Listed below are 13 point defects in crystals that contain tin and their distance to the site's neighbours, density of states near the Fermi level and change in volume per atom, each computed in GPAW 26.7.0 with r2SCAN.

| crystal | crystal structure | defect | mean distance to neighbours (Å) | DOS within 0.4 eV of the Fermi level (states/eV per atom) | change in volume (%) |
|---|---|---|---|---|---|
| PtSn | NiAs type | 25% Ag | 2.8626 | 0.401 | 3.207 |
| AuSn | NiAs type | 12.5% Si | 2.6559 | 0.350 | -2.786 |
| Zr2SnC | P6_3/mmc | 25% Ga | 3.1663 | 0.332 | -1.540 |
| Ca2GeSn | Amm2 | 25% In | 2.7553 | 0.330 | 0.319 |
| GeSn | zinc blende | 25% In | 2.6322 | 0.302 | -0.058 |
| Zn3Pt3Sn2 | Pmm2 | 16.7% Al | 2.8994 | 0.277 | 0.797 |
| Si3Ge4Sn3C2 | Pmm2 | 25% As | 2.5364 | 0.243 | 0.820 |
| SiSn | I-4m2 | 16.7% B | 2.1366 | 0.192 | -6.798 |
| Ge3Sn | P3m1 | 16.7% P | 2.5205 | 0.164 | -1.968 |
| Ge4SnC | P3m1 | Ga-doped, cell of 24 atoms | 2.4097 | 0.143 | -2.653 |
| SiGeSn | Pmm2 | 25% In | 2.7506 | 0.109 | -0.327 |
| Si3Ge3Sn2 | P3m1 | 16.7% Al | 2.6141 | 0.102 | 0.858 |
| Si5Ge3Sn3C5 | Pm | 20% B | 1.9199 | 0.094 | 1.330 |

The distances to the site's neighbours range from 1.9199 Å for Si5Ge3Sn3C5 with 20% B to 3.1663 Å for Zr2SnC with 25% Ga. When the crystals are compared in pairs, the one with the larger distance to the site's neighbours usually also has the higher density of states near the Fermi level. A counterexample is Zn3Pt3Sn2 with 16.7% Al, whose distance to the site's neighbours (2.8994 Å) is larger than that of AuSn with 12.5% Si (2.6559 Å) but whose density of states near the Fermi level (0.277 states/eV per atom) is lower than the value for AuSn with 12.5% Si (0.350 states/eV per atom). The 5 crystals that contain silicon have a mean distance to the site's neighbours of 2.3915 Å, against 2.7377 Å for the rest. A comparison of PtSn with 25% Ag and Zn3Pt3Sn2 with 16.7% Al shows that a similar distance to the site's neighbours (2.8626 Å, 2.8994 Å) does not imply a similar density of states near the Fermi level (0.401 states/eV per atom, 0.277 states/eV per atom).